**Results for point defects in crystals that contain nickel: maximum atomic spin moment and density of states near the Fermi level**

The following table contains 11 point defects in crystals that contain nickel. For each, the maximum atomic spin moment and density of states near the Fermi level were computed with PBEsol in GPAW 26.7.0.

| crystal | crystal structure | defect | max. spin moment of an atom (μB) | DOS within 0.4 eV of the Fermi level (states/eV per atom) |
|---|---|---|---|---|
| Al5NiW2 | P4/mmm | Al-on-W antisite (next to 8 Al and 4 Ni), cell of 32 atoms | 0.000 | 0.393 |
| Co3NiSi4 | P4/mmm | Zn-doped, cell of 32 atoms | 0.000 | 0.671 |
| Al4Co2NiIr | Pmmm | 12.5% Cu | 0.359 | 0.431 |
| AlNi | CsCl type | 12.5% Cr | 0.750 | 0.449 |
| Fe3NiB2 | Cmcm | Ag-doped, cell of 24 atoms | 1.940 | 0.811 |
| CoNi2O3 | P-3m1 | Co vacancy, cell of 23 atoms | 2.200 | 0.963 |
| FeNi | P4/mmm | 6.25% Cu | 2.523 | 0.801 |
| Cr3NiSb4 | P-3m1 | 6.25% As | 2.555 | 0.691 |
| FeCoNiPt | Pmmm | 12.5% Cu | 2.857 | 0.825 |
| Fe3Co2Ni7 | Pmm2 | 14.3% Pt | 2.859 | 0.830 |
| FeNiPdPt | Pmmm | 25% Ga | 3.079 | 0.843 |

A larger maximum atomic spin moment mostly goes together with a higher density of states near the Fermi level in this table. The tendency does not hold for FeCoNiPt with 12.5% Cu and the Co vacancy in CoNi2O3: with 2.857 μB the maximum atomic spin moment of FeCoNiPt with 12.5% Cu is larger than the 2.200 μB of the Co vacancy in CoNi2O3, while the density of states near the Fermi level of FeCoNiPt with 12.5% Cu, 0.825 states/eV per atom, is lower than that of the Co vacancy in CoNi2O3, 0.963 states/eV per atom. The mean maximum atomic spin moment is 0.370 μB for the 3 crystals that contain aluminium and 2.252 μB for all other crystals in the table.